Crystals of three elements, with formation energy and mean nearest-neighbour distance

Listed: formation energy and mean nearest-neighbour distance of 10 crystals of three elements, computed with PBEsol in VASP. Mean atomic masses are taken from the formulas, not from the calculations.

| crystal | structure | mean atomic mass (u) | formation energy (eV/atom) | mean nearest-neighbour distance (Å) |
|---|---|---|---|---|
| GeSnTe2 | Cm | 112 | -0.18 | 2.92 |
| Sn4As3P | Pm-3m | 91 | -0.10 | 2.83 |
| TaNb2W3 | P1 | 153 | -0.08 | 2.74 |
| CaZn2Ga2 | P4/nmm | 62 | -0.36 | 2.63 |
| Ta3Nb5P8 | P3m1 | 78 | -1.06 | 2.52 |
| Co2NiCu2 | R3m | 61 | 0.03 | 2.44 |
| CoPd2Si6 | P-3m1 | 49 | -0.39 | 2.36 |
| Nb2MoN3 | P4/mmm | 54 | -0.90 | 2.15 |
| Ti7C2N5 | C2/m | 31 | -1.69 | 2.10 |
| MgZn3O4 | Pm | 36 | -1.80 | 1.97 |

A larger mean nearest-neighbour distance mostly goes with a higher formation energy here. Against this trend, the formation energy of GeSnTe2 (-0.18 eV/atom) is lower than that of Co2NiCu2 (0.03 eV/atom), even though the mean nearest-neighbour distance of GeSnTe2 (2.92 Å) is larger than that of Co2NiCu2 (2.44 Å).